The following values of lattice parameter a, formation energy and density were obtained from optB88-vdW calculations in SIESTA for 6 crystals of space group P-6m2 that contain selenium.

```
crystal  a (Å)  formation energy (eV/atom)  density (g/cm³)
GaInSe2  3.976                     -0.5655              5.1
In4Se3S  4.077                     -0.5810              5.0
MoTeSe   3.480                     -0.4265              6.9
Mn2TeSe  3.930                     -0.2635              6.1
WMoSe4   3.350                     -0.6178              7.7
TiTeSe   3.637                     -0.8514              5.6
```

Crystals with a higher density tend to have a smaller lattice parameter a. The tendency does not hold for every pair. For Mn2TeSe, the density is higher than for TiTeSe (6.1 g/cm³ and 5.6 g/cm³), but the lattice parameter a is larger (3.930 Å and 3.637 Å). Among these crystals, the lattice parameter a of In4Se3S is the largest, at 4.077 Å. That of WMoSe4 is the smallest, at 3.350 Å.